## Calculated density of states near the Fermi level and work function for films that contain titanium

Calculations with PBEsol in SIESTA give the density of states near the Fermi level and work function of 13 films that contain titanium. The table collects the results. The geometries were not relaxed with the same method. They had been relaxed with PBE in advance.

```json
[
  {"crystal": "TiVBC(110)", "crystal structure": "–", "film": "8 Å, Ti at the surface", "DOS within 0.2 eV of the Fermi level (states/eV per atom)": 0.329, "work function (eV)": 4.6},
  {"crystal": "TiNbRu2(110)", "crystal structure": "P4/mmm", "film": "6.6 Å", "DOS within 0.2 eV of the Fermi level (states/eV per atom)": 0.759, "work function (eV)": 4.3},
  {"crystal": "TiTa(010)", "crystal structure": "Cmmm", "film": "13.9 Å", "DOS within 0.2 eV of the Fermi level (states/eV per atom)": 1.758, "work function (eV)": 4.1},
  {"crystal": "TiTaAl4(010)", "crystal structure": "Amm2", "film": "7.9 Å", "DOS within 0.2 eV of the Fermi level (states/eV per atom)": 0.517, "work function (eV)": 4.1},
  {"crystal": "TiW(010)", "crystal structure": "Cmmm", "film": "11.4 Å", "DOS within 0.2 eV of the Fermi level (states/eV per atom)": 1.437, "work function (eV)": 4.1},
  {"crystal": "TiCuGe(100)", "crystal structure": "Cmcm", "film": "5.6 Å", "DOS within 0.2 eV of the Fermi level (states/eV per atom)": 0.822, "work function (eV)": 4.0},
  {"crystal": "Ti3WC4(11-20)", "crystal structure": "R-3m", "film": "4.6 Å", "DOS within 0.2 eV of the Fermi level (states/eV per atom)": 0.549, "work function (eV)": 3.9},
  {"crystal": "TiNb3N4(100)", "crystal structure": "Imm2", "film": "7.4 Å", "DOS within 0.2 eV of the Fermi level (states/eV per atom)": 0.595, "work function (eV)": 3.6},
  {"crystal": "TiSi(010)", "crystal structure": "Cmmm", "film": "8.4 Å", "DOS within 0.2 eV of the Fermi level (states/eV per atom)": 0.903, "work function (eV)": 3.4},
  {"crystal": "TiNiSi(001)", "crystal structure": "P4/nmm", "film": "12.4 Å", "DOS within 0.2 eV of the Fermi level (states/eV per atom)": 0.563, "work function (eV)": 3.3},
  {"crystal": "HfTiN(010)", "crystal structure": "Cmmm", "film": "11.3 Å", "DOS within 0.2 eV of the Fermi level (states/eV per atom)": 0.830, "work function (eV)": 3.1},
  {"crystal": "Ti3NbN4(110)", "crystal structure": "P4/mmm", "film": "10.8 Å", "DOS within 0.2 eV of the Fermi level (states/eV per atom)": 0.418, "work function (eV)": 3.0},
  {"crystal": "YTiO3(100)", "crystal structure": "Pnma", "film": "11.4 Å", "DOS within 0.2 eV of the Fermi level (states/eV per atom)": 0.304, "work function (eV)": 3.0}
]
```

The density of states near the Fermi level spans a range from 0.304 states/eV per atom for YTiO3(100) to 1.758 states/eV per atom for TiTa(010). For these crystals, the density of states near the Fermi level and the work function appear to be unrelated. In density of states near the Fermi level, TiCuGe(100) and HfTiN(010) are nearly alike, at 0.822 states/eV per atom and 0.830 states/eV per atom. In work function they differ clearly, at 4.0 eV and 3.1 eV.